**Calculated work function, surface energy and density of states near the Fermi level of films with (110) faces that contain gold**

Calculated with r2SCAN in VASP, the work function, surface energy and density of states near the Fermi level of 15 films with (110) faces that contain gold are summarized in the following table.

| crystal | crystal structure | film | work function (eV) | surface energy (J/m²) | DOS within 0.2 eV of the Fermi level (states/eV per atom) |
|---|---|---|---|---|---|
| Ta8Au(110) | I4/mmm | 20.4 Å | 4.815 | 2.98 | 0.89 |
| ZrAu2(110) | I4/mmm | 7.5 Å | 4.401 | 1.20 | 0.54 |
| V8Au(110) | I4/mmm | 12.5 Å | 4.657 | 3.20 | 1.25 |
| InAu3Sb2(110) | I4/mmm | 11.2 Å | 4.684 | 0.46 | 0.44 |
| Sc3AuRu2(110) | P4/mmm | 9.2 Å | 4.026 | 1.84 | 0.65 |
| TiAu4(110) | I4/m | 9.1 Å | 4.888 | 1.29 | 0.70 |
| ScInAu2(110) | Heusler | 9.5 Å | 4.228 | 1.04 | 0.55 |
| Li2GaAu(110) | F-43m | 6.5 Å | 3.748 | 0.92 | 0.35 |
| Ag5Au4(110) | I4/mmm | 12.2 Å | 4.670 | 0.96 | 0.28 |
| Nb8Au(110) | I4/mmm | 6.8 Å | 4.519 | 2.66 | 1.21 |
| AuSn(110) | CsCl type | 9.9 Å | 4.346 | 0.39 | 0.43 |
| AuSn4(110) | Ccce | 8.6 Å | 4.206 | 0.40 | 0.44 |
| Zr4AgAu(110) | P4/mmm | 4.6 Å | 3.980 | 1.71 | 1.26 |
| Ag8Au(110) | I4/mmm | 18.2 Å | 4.252 | 1.03 | 0.25 |
| AuW(110) | CsCl type | 9.0 Å | 5.040 | 0.58 | 1.11 |

No clear relation between density of states near the Fermi level and work function is apparent in this table.